## Bulk modulus, mean nearest-neighbour distance and shear modulus of crystals of four elements

The table holds 13 crystals of four elements. It lists their bulk modulus, mean nearest-neighbour distance and shear modulus. VASP was used to compute these with PBEsol.

| crystal | bulk modulus (GPa) | mean nearest-neighbour distance (Å) | shear modulus (GPa) |
|---|---|---|---|
| Mg2HgTe2S (P3m1) | 42 | 2.66 | 13 |
| BeAg2SnSe4 (I-42m) | 59 | 2.38 | 18 |
| MgCd2AsP (P3m1) | 64 | 2.69 | 24 |
| SrTaNiAs2 (I-4m2) | 78 | 2.65 | 28 |
| Al3GaSb2As2 (R3m) | 59 | 2.52 | 32 |
| CaGaGeH (P3m1) | 56 | 2.08 | 43 |
| Al2GaBAs4 (Pmm2) | 82 | 2.34 | 48 |
| MnZnC2O6 (R-3) | 121 | 1.46 | 50 |
| LuTa2InO8 (P2) | 162 | 1.97 | 64 |
| MgZnCdO3 (P-3m1) | 161 | 2.17 | 67 |
| NbMnAlCo (F-43m) | 219 | 2.55 | 112 |
| Sc2AlInN4 (I4/mmm) | 209 | 2.14 | 143 |
| Zr2HfCN2 (I4/mmm) | 264 | 2.27 | 181 |

- Of all crystals here, Zr2HfCN2 has the highest shear modulus. Its value is 181 GPa. The lowest shear modulus is that of Mg2HgTe2S, at 13 GPa.
- The shear modulus mostly grows with the bulk modulus. A few crystals may break this pattern.
- Compare MgCd2AsP with CaGaGeH. The bulk modulus is higher for MgCd2AsP, at 64 GPa against 56 GPa. The shear modulus of MgCd2AsP, 24 GPa, is nevertheless lower than that of CaGaGeH, 43 GPa.